For 16 crystals of space group P-43m we calculated the band gap and lattice parameter a with r2SCAN+D3(BJ) in VASP, and the results are gathered in the table below. The mean atomic mass in the table was not calculated but simply worked out from each formula.

| crystal | band gap (eV) | mean atomic mass (u) | a (Å) |
|---|---|---|---|
| GeI4 | 1.2 | 116 | 6.092 |
| Si4GeC3 | 0.0 | 28 | 4.649 |
| Al3InN4 | 3.1 | 31 | 4.509 |
| Si5C3 | 0.0 | 22 | 4.627 |
| Al3InP4 | 2.0 | 40 | 5.551 |
| ZrI4 | 2.8 | 120 | 6.203 |
| In4SbAs3 | 0.0 | 101 | 6.193 |
| Cu4SnAs4 | 0.0 | 75 | 5.656 |
| Ge5C3 | 0.0 | 50 | 4.862 |
| Cu4SnN4 | 0.0 | 48 | 4.730 |
| Al4SbAs3 | 1.1 | 57 | 5.779 |
| Ga4SbAs3 | 0.5 | 78 | 5.761 |
| SiGe3C4 | 2.0 | 37 | 4.502 |
| In4AsP3 | 0.9 | 78 | 5.927 |
| SiI4 | 2.2 | 107 | 6.098 |
| HfBr4 | 4.3 | 100 | 5.708 |

The largest lattice parameter a in the table belongs to ZrI4 (6.203 Å), and the smallest to SiGe3C4 (4.502 Å). On the whole, the mean atomic mass follows the lattice parameter a: where the lattice parameter a is larger, the mean atomic mass tends to be higher too. One exception to this is Si4GeC3, which has a larger lattice parameter a than SiGe3C4 (4.649 Å against 4.502 Å), yet its mean atomic mass of 28 u is lower than the 37 u of SiGe3C4. Moving down the group in the series Al4SbAs3 5.779 Å, Ga4SbAs3 5.761 Å, In4SbAs3 6.193 Å, the lattice parameter a does not change monotonically.